A table of change in volume per atom and distance to the site's neighbours for point defects in crystals that contain silicon

Below are 18 point defects in crystals that contain silicon. For each one the table gives the change in volume per atom and distance to the site's neighbours, as calculated with PET-OMat-S in UPET.

\begin{tabular}{lrrrr}
\hline
crystal & crystal structure & defect & change in volume (\%) & mean distance to neighbours (Å) \\
\hline
La2Si3N4O3 & P-42\_1m & 16.7\% B & -2.47 & 1.616 \\
Si3N4 & I-43d & S-doped, cell of 28 atoms & 4.19 & 2.111 \\
Zn3Si2GeN6 & P31m & In-doped, cell of 36 atoms & 2.70 & 2.165 \\
Si & Cmcm & 4.17\% Be & -1.18 & 2.272 \\
CoIrSi4 & R-3m & Fe-doped, cell of 24 atoms & -2.12 & 2.340 \\
YFe2Si2 & I4/mmm & Cu-doped, cell of 25 atoms & 0.37 & 2.359 \\
Si3Ge5 & P3m1 & 5\% P & -0.82 & 2.397 \\
Si4GeSn & Cm & P-doped, cell of 36 atoms & -0.15 & 2.444 \\
TiPtSi & I-4m2 & 6.25\% Ta, −0.8\% biaxial strain in the (001) plane & 0.18 & 2.560 \\
Si5Ge6Sn & P3m1 & In-doped, cell of 48 atoms & -0.21 & 2.589 \\
Si3Sn & P-4m2 & As-doped, cell of 32 atoms & 0.54 & 2.590 \\
Ti2Pt2SiGe & Pmn2\_1 & Al-doped, cell of 24 atoms & 0.75 & 2.644 \\
RuSi & P2\_13 & Fe-doped, cell of 64 atoms & -0.48 & 2.666 \\
V3Si & Pm-3n & 8.33\% Cr & -1.02 & 2.716 \\
Ti3TaSi4 & Pmmm & 6.25\% As & 1.06 & 2.867 \\
Ta2Si & I4/mcm & 25\% Hf & 3.22 & 3.062 \\
Zr2PtIr3Si4 & P-4m2 & Ti-doped, cell of 30 atoms & -0.50 & 3.117 \\
LaSi2 & I4\_1/amd & Lu-doped, cell of 30 atoms & -1.52 & 3.173 \\
\hline
\end{tabular}

No clear pattern connects distance to the site's neighbours with change in volume per atom across the table. A mean change in volume per atom of 1.47 % applies to the 3 crystals that contain nitrogen, against -0.13 % for all other entries. For change in volume per atom, the extremes are S-doped Si3N4 (4.19 %), with the largest value, and La2Si3N4O3 with 16.7% B (-2.47 %), with the smallest value.